## Work function and density of states near the Fermi level in films with (11-20) faces, calculated values

Values of work function and density of states near the Fermi level for 8 films with (11-20) faces. They were calculated in Quantum ESPRESSO with LDA. Geometries were not relaxed here. They were taken from a relaxation with r2SCAN.

| crystal | crystal structure | film | work function (eV) | DOS within 0.2 eV of the Fermi level (states/eV per atom) |
|---|---|---|---|---|
| Si6GeC(11-20) | R3m | 9.2 Å | 5.097 | 0.3 |
| HfB2(11-20) | P6/mmm | 10.9 Å | 4.675 | 0.4 |
| PdTe(11-20) | NiAs type | 10.4 Å | 4.934 | 0.6 |
| TaN(11-20) | WC type | 13.2 Å | 4.690 | 0.4 |
| Si5C3(11-20) | P3m1 | 7.9 Å | 4.997 | 0.2 |
| BaAlSi(11-20) | P-6m2 | 8.6 Å | 3.386 | 0.6 |
| TiSe(11-20) | NiAs type | 10.1 Å | 4.191 | 0.9 |
| Ca2N(11-20) | R-3m | 5.3 Å | 2.613 | 0.6 |

The work function mostly runs against the density of states near the Fermi level. A higher density of states near the Fermi level tends to mean a smaller work function. Compare PdTe(11-20) with HfB2(11-20). PdTe(11-20) has the higher density of states near the Fermi level (0.6 states/eV per atom against 0.4 states/eV per atom), but its work function is larger (4.934 eV against 4.675 eV). The largest work function is that of Si6GeC(11-20), at 5.097 eV. The smallest work function is that of Ca2N(11-20), at 2.613 eV.